For 9 crystals that contain boron, I calculated the mean nearest-neighbour distances with rev-vdW-DF2 as implemented in VASP 6.6.1. The results are collected in the following table. The mean atomic mass in the table is not a result of the calculations but follows directly from the chemical formula.

| crystal | structure | mean nearest-neighbour distance (Å) | mean atomic mass (u) |
|---|---|---|---|
| AlGaB2N4 | Imm2 | 1.6732 | 21.8 |
| Ga3B2SbN6 | P3m1 | 1.8416 | 36.4 |
| B7SbN8 | Amm2 | 1.4885 | 19.3 |
| Al3B5N8 | Pmm2 | 1.5147 | 15.4 |
| InB2N3 | Amm2 | 1.5348 | 29.7 |
| GaB5P3N3 | P3m1 | 1.7507 | 21.6 |
| BPS4 | I222 | 1.9613 | 28.3 |
| AlB3N4 | C2/m | 1.4837 | 14.4 |
| CuBS2 | Amm2 | 1.9372 | 34.6 |

The mean atomic mass and the mean nearest-neighbour distance mostly rise together in this table: a higher mean atomic mass usually goes with a larger mean nearest-neighbour distance. For Ga3B2SbN6 and BPS4, the trend is reversed: Ga3B2SbN6 has the higher mean atomic mass of the two (36.4 u and 28.3 u), but the mean nearest-neighbour distance of Ga3B2SbN6 (1.8416 Å) is smaller than that of BPS4 (1.9613 Å). The mean nearest-neighbour distance ranges from 1.4837 Å for AlB3N4 to 1.9613 Å for BPS4.